For 11 sulfur-doped crystals that contain selenium, the table lists change in volume per atom and gap between filled and empty levels. These are calculated values, obtained with rev-vdW-DF2 in VASP.

\begin{tabular}{lrrrr}
\hline
crystal & crystal structure & defect & change in volume (\%) & gap between filled and empty levels (eV) \\
\hline
W2Mo2Te3Se5 & P3m1 & S-doped, cell of 36 atoms & -0.515 & 0.087 \\
Mo4Te5Se3 & Pm & S-doped, cell of 24 atoms & -0.787 & 0.543 \\
WMoTe2Se2 & P3m1 & S-doped, cell of 36 atoms & -0.514 & 0.377 \\
AlSe & P-6m2 & S-doped, cell of 32 atoms & -0.804 & 1.180 \\
W3MoSe8 & P-6m2 & S-doped, cell of 36 atoms & -0.514 & 0.887 \\
WMo3Te6Se2 & P3m1 & S-doped, cell of 36 atoms & -0.421 & 0.145 \\
GeSb2Te2Se2 & R3m & S-doped, cell of 28 atoms & -0.618 & 0.422 \\
Ge2SnTe2Se & P3m1 & S-doped, cell of 24 atoms & -0.826 & 0.325 \\
BiSeI & Pnma & S-doped, cell of 24 atoms & -1.555 & 0.000 \\
Mo2Te3Se & P3m1 & S-doped, cell of 24 atoms & -0.788 & 0.496 \\
MoSe2 & R3m & S-doped, cell of 36 atoms & -0.467 & 0.818 \\
\hline
\end{tabular}

The change in volume per atom is largest for S-doped WMo3Te6Se2, at -0.421 %, and smallest for S-doped BiSeI, at -1.555 %. As far as this table goes, knowing the change in volume per atom of a crystal tells you little about its gap between filled and empty levels. Averaged over the 7 crystals that contain molybdenum, the change in volume per atom is -0.572 %. For the others it is -0.951 %. Although S-doped W2Mo2Te3Se5 and S-doped W3MoSe8 share nearly the same change in volume per atom, -0.515 % against -0.514 %, the gap between filled and empty levels of S-doped W2Mo2Te3Se5 is 0.087 eV and that of S-doped W3MoSe8 is 0.887 eV, a clear difference.